Table of mean nearest-neighbour distance and surface energy for films with (001) faces that contain nitrogen

We calculated the mean nearest-neighbour distance and surface energy of 15 films with (001) faces that contain nitrogen with SevenNet-0. The runs were done in SevenNet 0.13.0. The table shows the results.

| crystal | crystal structure | film | mean nearest-neighbour distance (Å) | surface energy (J/m²) |
|---|---|---|---|---|
| BaSiN2(001) | Cmce | 3.8 Å | 1.8870 | 0.9 |
| TaNO(001) | P2_1/c | 5.1 Å | 1.9275 | 1.3 |
| Ti2CrN3(001) | Immm | 8.8 Å | 1.9728 | 2.0 |
| Ti2N(001) | I4_1/amd | 11.0 Å | 2.0310 | 1.9 |
| HfTi4N4(001) | I4/m | 8.4 Å | 2.0471 | 1.5 |
| Ti6CN5(001) | Cmmm | 6.4 Å | 2.0924 | 1.4 |
| HfTi4N5(001) | Immm | 22.9 Å | 2.1033 | 2.5 |
| Nb4CrN5(001) | I4/mmm | 11.0 Å | 2.1342 | 0.8 |
| HfN(001) | rock salt | 11.3 Å | 2.1689 | 1.1 |
| ScN(001) | rock salt | 8.9 Å | 2.1700 | 1.1 |
| Hf2NbN3(001) | Immm | 14.2 Å | 2.1730 | 2.3 |
| Zr3CN2(001) | Immm | 9.9 Å | 2.2306 | 2.0 |
| ZrN(001) | rock salt | 15.9 Å | 2.2462 | 1.1 |
| Hf3C2N(001) | Immm | 14.5 Å | 2.2553 | 3.2 |
| InN(001) | rock salt | 7.0 Å | 2.3363 | 0.5 |

There is no clear link between the surface energy and the mean nearest-neighbour distance here. Split the table into the 5 crystals that contain hafnium and the rest. The mean surface energy is 2.1 J/m² for the first group and 1.3 J/m² for the second. The surface energy ranges from 0.5 J/m² for InN(001) to 3.2 J/m² for Hf3C2N(001).